# Calculated volume per atom and density for crystals of two elements

Listed here are 9 crystals of two elements together with their volume per atom and density, each obtained from a B1WC calculation in VASP 6.6.1.

```
crystal             volume per atom (Å³)  density (g/cm³)
SiC (P4_2/mnm)                    10.653             3.12
SiC (P6_3mc)                      10.218             3.26
ScN (zinc blende)                 14.194             3.45
GaSb (zinc blende)                28.026             5.67
ZnO (wurtzite)                    11.698             5.78
CdTe (zinc blende)                33.999             5.86
CdO (wurtzite)                    16.058             6.64
InN (zinc blende)                 15.225             7.03
HgTe (zinc blende)                34.113             7.99
```

Of the crystals in the table, HgTe has the highest density, at 7.99 g/cm³, and SiC (P4_2/mnm) has the lowest, at 3.12 g/cm³. The volume per atom and the density move largely in step, and a higher density is found mostly among the crystals whose volume per atom is larger.

Not every pair follows it, however. For GaSb the volume per atom is 28.026 Å³ and for InN it is 15.225 Å³, so GaSb has the larger volume per atom, but its density of 5.67 g/cm³ is lower than the 7.03 g/cm³ found for InN. Dividing the mean atomic mass by the volume per atom gives the density, and with the mass in u and the volume in Å³ the factor 1.6605 turns this into g/cm³. The crystals CdTe and HgTe have nearly the same volume per atom, 33.999 Å³ and 34.113 Å³, but their density differs clearly, at 5.86 g/cm³ and 7.99 g/cm³.